This table gives calculated lattice parameter c, volume per atom and density for 13 crystals with the hcp structure. All values come from TPSS calculations that we run in VASP 6.6.1.

| crystal | c (Å) | volume per atom (Å³) | density (g/cm³) |
|---|---|---|---|
| Mg | 5.187 | 22.7 | 1.8 |
| Y | 5.646 | 32.4 | 4.6 |
| La | 6.064 | 36.3 | 6.4 |
| Zr | 5.157 | 23.0 | 6.6 |
| Sn | 5.343 | 26.9 | 7.3 |
| Cr | 4.419 | 11.5 | 7.5 |
| Nb | 5.189 | 18.4 | 8.4 |
| Pd | 4.599 | 14.9 | 11.8 |
| Rh | 4.365 | 13.9 | 12.3 |
| Ru | 4.285 | 13.6 | 12.3 |
| Hf | 5.022 | 22.0 | 13.5 |
| Ta | 5.084 | 18.4 | 16.3 |
| Ir | 4.443 | 14.4 | 22.2 |

The lattice parameter c ranges from 4.285 Å for Ru up to 6.064 Å for La. As a rule, the table shows a larger lattice parameter c for crystals whose volume per atom is larger. Zr does not follow this trend. Its volume per atom is larger than that of Nb (23.0 Å³ against 18.4 Å³), but its lattice parameter c is smaller (5.157 Å against 5.189 Å).